### Computed elastic constant C44, Debye temperature and formation energy across crystals of space group I-4m2 that contain silicon

The elastic constant C44, Debye temperature and formation energy of 9 crystals of space group I-4m2 that contain silicon follow, all computed in VASP 6.6.1 with PBE.

<table>
<tr><th>crystal</th><th>C44 (GPa)</th><th>elastic Debye temperature (K)</th><th>formation energy (eV/atom)</th></tr>
<tr><td>Si4GeC5</td><td>226.6</td><td>1018</td><td>-0.1350</td></tr>
<tr><td>ZrHfTiSiO8</td><td>54.6</td><td>534</td><td>-3.1846</td></tr>
<tr><td>Si2Sn</td><td>52.0</td><td>376</td><td>0.1510</td></tr>
<tr><td>Si2Ge3Sn</td><td>53.2</td><td>360</td><td>0.0737</td></tr>
<tr><td>Hf2SiSnO8</td><td>52.8</td><td>426</td><td>-2.7473</td></tr>
<tr><td>ZrFePdSi2</td><td>86.0</td><td>483</td><td>-0.6801</td></tr>
<tr><td>ZrNiRuSi2</td><td>89.7</td><td>494</td><td>-0.7862</td></tr>
<tr><td>LaTaSi2O8</td><td>54.6</td><td>500</td><td>-2.8478</td></tr>
<tr><td>HfSi2SnO8</td><td>92.0</td><td>590</td><td>-2.6351</td></tr>
</table>

A higher Debye temperature mostly goes with a higher elastic constant C44. Compare ZrHfTiSiO8 with ZrNiRuSi2: the Debye temperature of ZrHfTiSiO8 is higher at 534 K (against 494 K), but its elastic constant C44 of 54.6 GPa is lower than the 89.7 GPa of ZrNiRuSi2. Of all entries, Si4GeC5 has the highest elastic constant C44, 226.6 GPa, and Si2Sn the lowest, 52.0 GPa.